## The band gaps of some crystals of space group R-3m

Below are 15 crystals of space group R-3m. Their band gaps come from calculations with PBE0 in VASP. The crystal structures were relaxed with PBE before these calculations. The mean atomic mass is not a calculated result. It follows from the formula.

| crystal | band gap (eV) | mean atomic mass (u) |
|---|---|---|
| MgPbSe2 | 2.0 | 97 |
| CsAgF2 | 4.6 | 70 |
| Cs2O | 2.1 | 94 |
| Si4Ge | 1.8 | 37 |
| ScInN2 | 3.7 | 47 |
| Pb4SeS3 | 1.5 | 125 |
| ZnSiN2 | 4.3 | 30 |
| Rb2O | 1.8 | 62 |
| PbSnS2 | 0.9 | 98 |
| Pb2TeSe | 1.6 | 155 |
| LiCoO2 | 4.8 | 24 |
| MgSnSe2 | 1.6 | 75 |
| SnPbTe2 | 1.3 | 145 |
| Si3Ge3N8 | 3.6 | 30 |
| Sn2SbBr | 0.6 | 110 |

Crystals with a larger band gap mostly have a lower mean atomic mass. This is a trend, not a strict rule. The trend does not hold for Pb2TeSe and PbSnS2. Pb2TeSe has a band gap of 1.6 eV and PbSnS2 one of 0.9 eV. Still, the mean atomic mass of Pb2TeSe is higher: 155 u against 98 u. LiCoO2 has the largest band gap in the table, at 4.8 eV. Sn2SbBr has the smallest band gap, at 0.6 eV.